### Crystals that contain tin: densities of states at the Fermi level

Calculated values of densities of states at the Fermi level for 8 crystals that contain tin are collected in the table. The calculations used PBEsol in FLEUR. The mean atomic mass needs no calculation of the crystal, since the formula fixes it.

| crystal | structure | DOS at the Fermi level (states/eV per atom) | mean atomic mass (u) |
|---|---|---|---|
| HgSnPb2 | Cm | 0.496 | 183.42 |
| LuAuSn | P6_3mc | 0.149 | 163.55 |
| LaAuSn | P6_3mc | 0.119 | 151.53 |
| Ga2HgSn | Cm | 0.422 | 114.69 |
| GeSn | zinc blende | 0.039 | 95.67 |
| GeSn | wurtzite | 0.025 | 95.67 |
| GeSn | C2/m | 0.473 | 95.67 |
| GeSn | NiAs type | 0.518 | 95.67 |

The mean atomic mass does not follow the density of states at the Fermi level in any clear way across these crystals. GeSn (NiAs type) shows the highest density of states at the Fermi level here (0.518 states/eV per atom), GeSn (wurtzite) the lowest (0.025 states/eV per atom).